The table lists 13 films with (11-20) faces with their band gap and electron affinity. All values were calculated with PBE in GPAW. The structures used here were relaxed with PBEsol before these calculations were made.

```
crystal           crystal structure    film  band gap (eV)  electron affinity (eV)
BaPbS2(11-20)                  R-3m   4.3 Å          2.569                     1.6
In2TeC(11-20)                   R3m   5.9 Å          0.313                     4.1
HgCdTe2(11-20)                 P3m1   9.2 Å          1.267                     3.9
LiAlO2(11-20)                  R-3m   5.6 Å          3.487                     2.4
ScInN2(11-20)                  P3m1   7.1 Å          1.396                     3.2
Al2GaSb3(11-20)                P3m1   8.7 Å          0.700                     3.9
RbKCl2(11-20)                  R-3m  11.3 Å          4.113                     1.4
Cd2PI(11-20)                   P3m1   8.7 Å          1.370                     3.8
AgBiS2(11-20)                  R-3m   4.1 Å          2.174                     3.0
GaAs(11-20)                wurtzite  12.0 Å          1.173                     3.8
AlGa2SbP2(11-20)               P3m1   8.0 Å          0.905                     4.1
CaSb2O6(11-20)                P-31m   7.9 Å          1.636                     5.4
Hg3Te2Se(11-20)                P3m1   4.5 Å          1.423                     3.5
```

At the top of the range in electron affinity is CaSb2O6(11-20), with 5.4 eV. At the bottom is RbKCl2(11-20), with 1.4 eV. Crystals with a larger electron affinity mostly have a smaller band gap. An exception to the trend: CaSb2O6(11-20) has a larger electron affinity than GaAs(11-20) (5.4 eV against 3.8 eV), but a larger band gap (1.636 eV against 1.173 eV). The 3 crystals that contain antimony have a mean electron affinity of 4.5 eV. The others have a mean of 3.1 eV.